### Calculated density and mean nearest-neighbour distance of crystals of space group C2/c

For this exercise, the density and mean nearest-neighbour distance of 12 crystals of space group C2/c were calculated with SevenNet-l3i5+D3(BJ), using SevenNet, and collected in the table below.

```
crystal,density (g/cm³),mean nearest-neighbour distance (Å)
Hf2N2O,10.8,2.08
YTaO4,7.5,1.97
ScTaO4,7.2,1.95
Sr2ScTaO6,6.2,2.13
Sr2ScBiO6,6.2,2.20
MgZnO2,5.2,2.12
NaCdBO3,4.5,1.73
MgGeO3,4.4,1.81
GeO2,3.8,1.75
ZnP2O6,3.6,1.58
NaCaBO3,2.8,1.73
Li2CO3,2.1,1.50
```

As a rule, though not without exceptions, the crystals with the larger mean nearest-neighbour distance were also those with the higher density. For Sr2ScBiO6 compared with Hf2N2O, the tendency was reversed. The mean nearest-neighbour distance was 2.20 Å against 2.08 Å, while the density was 6.2 g/cm³ against 10.8 g/cm³, so Sr2ScBiO6 had the larger mean nearest-neighbour distance and still the lower density. Another departure appeared when MgZnO2 was compared with ScTaO4. Although MgZnO2 had a larger mean nearest-neighbour distance (2.12 Å versus 1.95 Å), the density we obtained for it, 5.2 g/cm³, was lower than that of ScTaO4, which was 7.2 g/cm³. Reading down the column, we found the largest mean nearest-neighbour distance for Sr2ScBiO6 (2.20 Å) and the smallest mean nearest-neighbour distance for Li2CO3 (1.50 Å).